We calculated the density and volume per atom for 9 crystals that contain gallium and collected the results in the table below. The method was PBE, and the program was Quantum ESPRESSO. The mean atomic mass in the table was not a result of the calculations. It followed directly from the chemical formula.

| crystal | mean atomic mass (u) | density (g/cm³) | volume per atom (Å³) |
|---|---|---|---|
| YAl2Ga2N5 (Cm) | 35 | 5.568 | 10.5 |
| Sc2GaInO6 (Cm) | 37 | 5.029 | 12.2 |
| AlGa3InN5 (Imm2) | 42 | 5.672 | 12.3 |
| Ga5InN6 (P3m1) | 46 | 6.095 | 12.4 |
| Al3GaSbAs2P (Amm2) | 57 | 3.864 | 24.4 |
| Ga2BAs3 (P3m1) | 63 | 5.094 | 20.4 |
| GaSb2P3 (P-6m2) | 68 | 4.378 | 25.7 |
| AlGa5Sb6 (P3m1) | 92 | 5.086 | 30.1 |
| GaSb (P4/mmm) | 96 | 6.487 | 24.5 |

When we sorted the crystals by mean atomic mass, the volume per atom mostly rose along with it: where the mean atomic mass was higher, the volume per atom was usually larger too. The trend breaks for Ga2BAs3 and Al3GaSbAs2P. Although the mean atomic mass of Ga2BAs3 is higher (63 u, compared with 57 u for Al3GaSbAs2P), the volume per atom of Ga2BAs3 is smaller (20.4 Å³, compared with 24.4 Å³). The 4 crystals that contain antimony had a mean volume per atom of 26.2 Å³. For the other crystals the mean was 13.6 Å³.